### A computational survey of outward shift of the neighbours and maximum shift of a host atom in point defects in crystals that contain indium

This table lists 13 point defects in crystals that contain indium together with their outward shift of the neighbours and maximum shift of a host atom, each computed with CHGNet 0.3.0 as implemented in the chgnet package.

```json
[
  {"crystal": "Sc3InN4", "crystal structure": "Pmm2", "defect": "In-on-Sc antisite (site 2 of 3), cell of 32 atoms", "mean outward shift of neighbours (Å)": 0.06, "max. shift of a host atom (Å)": 0.068},
  {"crystal": "GaIn4As5", "crystal structure": "R3m", "defect": "As-on-In antisite (site 1 of 4), cell of 30 atoms", "mean outward shift of neighbours (Å)": -0.07, "max. shift of a host atom (Å)": 0.086},
  {"crystal": "AlInP2", "crystal structure": "R3m", "defect": "P vacancy (next to 1 Al and 3 In), cell of 27 atoms", "mean outward shift of neighbours (Å)": -0.05, "max. shift of a host atom (Å)": 0.130},
  {"crystal": "AlIn2As3", "crystal structure": "P3m1", "defect": "As-on-In antisite (site 2 of 2), cell of 24 atoms", "mean outward shift of neighbours (Å)": -0.08, "max. shift of a host atom (Å)": 0.141},
  {"crystal": "GaIn2N3", "crystal structure": "P3m1", "defect": "N vacancy (site 1 of 6), cell of 35 atoms", "mean outward shift of neighbours (Å)": 0.05, "max. shift of a host atom (Å)": 0.146},
  {"crystal": "InAlN2", "crystal structure": "R3m", "defect": "In vacancy, cell of 27 atoms", "mean outward shift of neighbours (Å)": 0.02, "max. shift of a host atom (Å)": 0.213},
  {"crystal": "In2SbAs", "crystal structure": "P-4m2", "defect": "Sb vacancy, +2% biaxial strain in the (001) plane, cell of 31 atoms", "mean outward shift of neighbours (Å)": -0.21, "max. shift of a host atom (Å)": 0.217},
  {"crystal": "Sc3InO6", "crystal structure": "R3", "defect": "In vacancy, cell of 39 atoms", "mean outward shift of neighbours (Å)": 0.17, "max. shift of a host atom (Å)": 0.225},
  {"crystal": "AlGaIn2O6", "crystal structure": "R3", "defect": "In vacancy (site 2 of 2), cell of 39 atoms", "mean outward shift of neighbours (Å)": 0.12, "max. shift of a host atom (Å)": 0.242},
  {"crystal": "Al3GaIn2N6", "crystal structure": "Cm", "defect": "N vacancy (next to 3 Al and 1 In), cell of 35 atoms", "mean outward shift of neighbours (Å)": 0.20, "max. shift of a host atom (Å)": 0.279},
  {"crystal": "VInO4", "crystal structure": "P2/c", "defect": "V-on-In antisite, cell of 24 atoms", "mean outward shift of neighbours (Å)": -0.17, "max. shift of a host atom (Å)": 0.310},
  {"crystal": "Sc2Al2InN5", "crystal structure": "R3m", "defect": "N-on-Sc antisite (site 1 of 2), cell of 40 atoms", "mean outward shift of neighbours (Å)": -0.19, "max. shift of a host atom (Å)": 0.499},
  {"crystal": "Al5In3N8", "crystal structure": "Pm", "defect": "N vacancy (site 3 of 8), cell of 31 atoms", "mean outward shift of neighbours (Å)": 0.31, "max. shift of a host atom (Å)": 0.636}
]
```

The maximum shift of a host atom is largest for the N vacancy in Al5In3N8, at 0.636 Å, and smallest for the In-on-Sc antisite in Sc3InN4, at 0.068 Å. Comparison of the outward shift of the neighbours with the maximum shift of a host atom reveals no consistent trend across these crystals.